# Calculated values of longitudinal speed of sound, elastic constant C13 and minimum optical phonon frequency for crystals that contain sulfur

The table below gives the longitudinal speed of sound, elastic constant C13 and minimum optical phonon frequency for 7 crystals that contain sulfur. All values were obtained from PET-MAD-S 1.6 calculations carried out in UPET 0.3.1.

```
crystal,longitudinal speed of sound (km/s),C13 (GPa),min. optical phonon at Γ (cm⁻¹)
Ge4Te3SeS4 (R3m),3.15,18.5,49.16
Hg4Se3S (P3m1),2.96,34.0,21.57
Mg5TeSe2S2 (I4mm),5.32,34.3,54.38
Al2CS (R-3m),9.35,34.8,106.93
Mg3Be2Se4S (I-4m2),5.29,44.3,51.84
YCuS2 (I-42d),4.46,63.0,46.88
As3Se2S (P-3m1),4.23,64.3,67.84
```

In general, the minimum optical phonon frequency increases with the longitudinal speed of sound, so that a higher longitudinal speed of sound mostly goes along with a higher minimum optical phonon frequency. For Mg3Be2Se4S and As3Se2S the trend is reversed: Mg3Be2Se4S has the higher longitudinal speed of sound of the two (5.29 km/s against 4.23 km/s), while its minimum optical phonon frequency is lower (51.84 cm⁻¹ against 67.84 cm⁻¹). Among the crystals considered, Al2CS has the highest minimum optical phonon frequency (106.93 cm⁻¹), whereas Hg4Se3S has the lowest minimum optical phonon frequency (21.57 cm⁻¹). It should be kept in mind that such calculations do not establish whether every one of these crystals can be synthesised, and several exist only on paper.